Density and volume per atom of crystals that contain sulfur

Calculated values only: density and volume per atom of 8 crystals that contain sulfur, obtained with VASP 6.6.1 at the RPBE level. The column for mean atomic mass is taken from the formula of each crystal.

```
crystal,density (g/cm³),mean atomic mass (u),volume per atom (Å³)
ZrSiS (P4/nmm),4.8,50,17.5
Cu3SbS4 (I-42m),4.4,55,20.8
ZnS (P6_3mc),3.9,49,21.0
CaS (rock salt),2.5,36,24.3
PbS (rock salt),7.1,120,28.1
PbS (P4/nmm),7.1,120,28.1
PbS (WC type),7.0,120,28.5
BaS (rock salt),4.0,85,35.0
```

- Averaged over the 3 crystals that contain lead, the density is 7.1 g/cm³, against 3.9 g/cm³ for the rest.
- The mean atomic mass mostly follows the density: the higher the one, the higher the other, with some exceptions.
- Compare ZrSiS with BaS. The density of ZrSiS is 4.8 g/cm³, that of BaS 4.0 g/cm³, and yet the mean atomic mass of ZrSiS (50 u) is lower than that of BaS (85 u).
- Volume per atom of BaS is 35.0 Å³, against 17.5 Å³ for ZrSiS. That is why BaS is the less dense of the two even with heavier atoms. Density is mean atomic mass over volume per atom.